## Table of band gap, ionisation energy and electron affinity for films with (100) faces

The following data cover 6 films with (100) faces. For each, the table gives the band gap, ionisation energy and electron affinity, calculated with PBE in GPAW with local orbitals. The crystal structures were relaxed beforehand with PBEsol, a different method from the one used for the values here.

| crystal | crystal structure | film | band gap (eV) | ionisation energy (eV) | electron affinity (eV) |
|---|---|---|---|---|---|
| ZrHfSe4(100) | I-4m2 | 5.3 Å | 0.8 | 5.727 | 4.97 |
| GeO2(100) | P4_12_12 | 9.9 Å | 3.3 | 8.050 | 4.76 |
| HfTiO4(100) | C2 | 9.7 Å | 3.0 | 7.656 | 4.66 |
| Al3SbAs2(100) | Imm2 | 10.3 Å | 0.7 | 5.009 | 4.33 |
| MgZnHgTe3(100) | Imm2 | 6.7 Å | 1.4 | 5.090 | 3.73 |
| MgZnO2(100) | Pmn2_1 | 9.8 Å | 2.1 | 5.779 | 3.67 |

As a rule, crystals with a higher ionisation energy also have a larger band gap, though the tendency is not strict. One exception is ZrHfSe4(100). Its ionisation energy is higher than that of MgZnHgTe3(100) (5.727 eV against 5.090 eV), yet its band gap is smaller (0.8 eV against 1.4 eV). Of the crystals listed, GeO2(100) has the largest band gap, at 3.3 eV, and Al3SbAs2(100) has the smallest band gap, at 0.7 eV. Averaged over the 3 crystals that contain oxygen, the band gap is 2.8 eV, compared with 1.0 eV for the rest.